**Calculated substitution energy and distance to the site's neighbours for point defects in crystals that contain gallium**

This entry covers 12 point defects in crystals that contain gallium. Their substitution energy and distance to the site's neighbours come from PET-OMat-S calculations run in UPET 0.3.1.

```
crystal    crystal structure                      defect  substitution energy (eV)  mean distance to neighbours (Å)
BaGa2H2                P-3m1  Al-doped, cell of 30 atoms                     0.199                            1.707
AlGaO3                    Cm  Ti-doped, cell of 30 atoms                     0.385                            2.022
ZnGa2S4                  I-4  Al-doped, cell of 35 atoms                    -0.519                            2.297
AlGa5As5P                 Pm  Fe-doped, cell of 24 atoms                     1.718                            2.396
ZnGaPS                   R3m  As-doped, cell of 28 atoms                     1.742                            2.399
AlGa5As6                  R3  Si-doped, cell of 24 atoms                     1.264                            2.413
Ga5As4P                   Cm  Ge-doped, cell of 50 atoms                     0.921                            2.428
Ga2S3                   P6_1  Cd-doped, cell of 30 atoms                     1.073                            2.554
Ga3InP4                  R3m  Se-doped, cell of 32 atoms                    -0.025                            2.580
AlGa5Sb6                  Cm  Si-doped, cell of 24 atoms                     1.029                            2.670
GaInSe3                  R32  Zn-doped, cell of 30 atoms                     0.294                            2.709
AlGa2InS6                 R3  Zn-doped, cell of 30 atoms                     0.414                            2.822
```

The distance to the site's neighbours and the substitution energy vary largely independently of each other across the table. As-doped ZnGaPS has the highest substitution energy in the table, at 1.742 eV, and Al-doped ZnGa2S4 the lowest, at -0.519 eV.

Each defect is neutral, and its energy is taken relative to the pure elements, with which atoms are exchanged.